## Crystals that contain platinum: mean nearest-neighbour distance, density and formation energy

The table below lists mean nearest-neighbour distance, density and formation energy for 13 crystals that contain platinum. All values were calculated at the RPBE level with SIESTA.

| crystal | mean nearest-neighbour distance (Å) | density (g/cm³) | formation energy (eV/atom) |
|---|---|---|---|
| CoPt (CsCl type) | 2.639 | 14.9 | 0.049 |
| TiCuPtW (P4mm) | 2.660 | 13.3 | -0.164 |
| PdPtBr8 (Imm2) | 2.506 | 5.2 | -0.335 |
| PdPtCl8 (Imm2) | 2.343 | 3.9 | -0.404 |
| Ni3PdPt4Si8 (Pm) | 2.391 | 9.2 | -0.532 |
| NiPd3Pt4Si8 (Pm) | 2.439 | 9.5 | -0.536 |
| Pd4PtRuSi3 (Pm) | 2.453 | 10.0 | -0.538 |
| Al4NiPt (I422) | 2.580 | 6.5 | -0.569 |
| NiPtSi (Pm) | 2.351 | 11.6 | -0.578 |
| Al3Ga3Ni2Pt2 (Pm) | 2.511 | 8.4 | -0.613 |
| PtOsO4 (Cmmm) | 1.972 | 10.9 | -0.619 |
| PdPtSi (Pm) | 2.485 | 12.2 | -0.642 |
| CsRbPtCl6 (F-43m) | 2.675 | 3.6 | -1.480 |

- At the upper end of the formation energy range is CoPt with 0.049 eV/atom. At the lower end is CsRbPtCl6 with -1.480 eV/atom.
- The formation energy and the density show no consistent trend with respect to each other here.
- Al4NiPt (formation energy -0.569 eV/atom) and NiPtSi (formation energy -0.578 eV/atom) are nearly matched in formation energy. Their densities, 6.5 g/cm³ and 11.6 g/cm³, are not.